Calculated net spin moment per atom, formation energy and volume per atom of crystals of space group Fd-3m

I calculated the net spin moment per atom, formation energy and volume per atom of 10 crystals of space group Fd-3m with PBE, using VASP, and collected the results in the table below. The mean atomic mass follows from the chemical formula alone, so it is not a computed result.

```
crystal    net moment per atom (μB)  mean atomic mass (u)  formation energy (eV/atom)  volume per atom (Å³)
Mn8Hg4B                       2.404                  96.4                       0.715                 18.22
Cd8Co4C                       0.130                  88.2                       0.191                 16.91
Ni6Mo6C                       0.000                  72.3                      -0.102                 12.41
Na8MnP4                       0.000                  27.9                      -0.360                 22.93
V3Ag3B                        0.000                  69.6                       0.251                 15.08
TlCo2Hg3                      0.446                 154.0                       0.439                 19.58
Co2Mo4C                       0.105                  73.4                      -0.080                 12.78
Cr3Fe2NiC                     0.421                  48.3                       0.111                 10.59
Zr4Co2B                       0.000                  70.5                      -0.252                 17.02
Cr4Fe2C                       0.316                  47.4                       0.042                 10.59
```

On the whole, a higher formation energy goes with a larger net spin moment per atom in this table. This does not hold for V3Ag3B and Cr4Fe2C: V3Ag3B has the higher formation energy of the two, 0.251 eV/atom against 0.042 eV/atom, and still the smaller net spin moment per atom, 0.000 μB against 0.316 μB.